For 13 crystals that contain aluminium, the Debye temperature, elastic constant C13, elastic constant C44 and volume per atom given here were calculated with PET-OMAD-S, using UPET.

```
crystal            elastic Debye temperature (K)  C13 (GPa)  C44 (GPa)  volume per atom (Å³)
SrAlSiH (P3m1)                               439      24.46      43.54                18.370
BaAlSiH (P3m1)                               368      25.19      41.19                20.358
Al4Sb3As (P3m1)                              292      26.66      24.89                27.500
Al2CdSe4 (I-4)                               237      29.56      28.29                25.296
Al5SbAs4 (R3m)                               337      33.55      29.78                24.057
Al4SbAsP2 (P-42m)                            384      52.73      45.95                23.023
TiAl4Cu (P4/nmm)                             370      77.42      50.54                17.729
Al2Cu5Rh (R-3m)                              296      83.05      33.57                12.247
AlB2PN2 (P3m1)                               973      88.16     130.74                 9.394
TiNb4AlC2 (P-6m2)                            465      90.14      62.29                14.512
Ta3Nb3Al2 (R32)                              299     125.03      70.99                17.059
Sc6AlInN8 (P-42m)                            484     127.56      66.67                13.820
Ta3Al2W3 (R32)                               329     154.45     110.60                16.082
```

At the upper end of the elastic constant C13 values stands Ta3Al2W3, with 154.45 GPa. At the lower end stands SrAlSiH, with 24.46 GPa. Taken as a whole, the data suggest that a higher elastic constant C13 is usually accompanied by a higher elastic constant C44.

Al2CdSe4 and SrAlSiH illustrate that the relation is not strict: Al2CdSe4 has the higher elastic constant C13 of the two (29.56 GPa against 24.46 GPa), yet the lower elastic constant C44 (28.29 GPa against 43.54 GPa). Sc6AlInN8 is a further exception when compared with AlB2PN2. Its elastic constant C13 is higher (127.56 GPa, compared with 88.16 GPa for AlB2PN2), whereas its elastic constant C44 is lower (66.67 GPa, compared with 130.74 GPa). For the subset of 3 crystals that contain arsenic, the average elastic constant C13 amounts to 37.65 GPa, whereas the other crystals give an average of 82.50 GPa.